Band gap and ionisation energy for a set of films that contain phosphorus

Listed below are 6 films that contain phosphorus together with their band gap and ionisation energy, as calculated in VASP 6.6.1 at the RPBE+D3 level. The geometries used here come from an earlier relaxation with PBE.

| crystal | crystal structure | film | band gap (eV) | ionisation energy (eV) |
|---|---|---|---|---|
| K4BeAsP(11-20) | R3m | 8.5 Å | 0.2 | 2.64 |
| Al3In3Sb2AsP3(10-10) | P31m | 6.3 Å | 0.6 | 5.04 |
| AlIn2As2P(010) | Cm | 8.4 Å | 1.3 | 5.13 |
| Li3PSe4(100) | I-42m | 11.9 Å | 1.5 | 5.27 |
| Al3AsP2(11-20) | P3m1 | 9.9 Å | 1.0 | 5.48 |
| AlInAsP(11-20) | R3m | 4.1 Å | 2.0 | 5.49 |

There is a tendency, rather than a strict rule, for a larger band gap to accompany a higher ionisation energy. Compare AlIn2As2P(010) with Al3AsP2(11-20). The band gap is 1.3 eV for AlIn2As2P(010) and 1.0 eV for Al3AsP2(11-20), so AlIn2As2P(010) has the larger band gap, but its ionisation energy is lower: 5.13 eV against 5.48 eV. Of the crystals listed, AlInAsP(11-20) has the highest ionisation energy (5.49 eV) and K4BeAsP(11-20) the lowest (2.64 eV).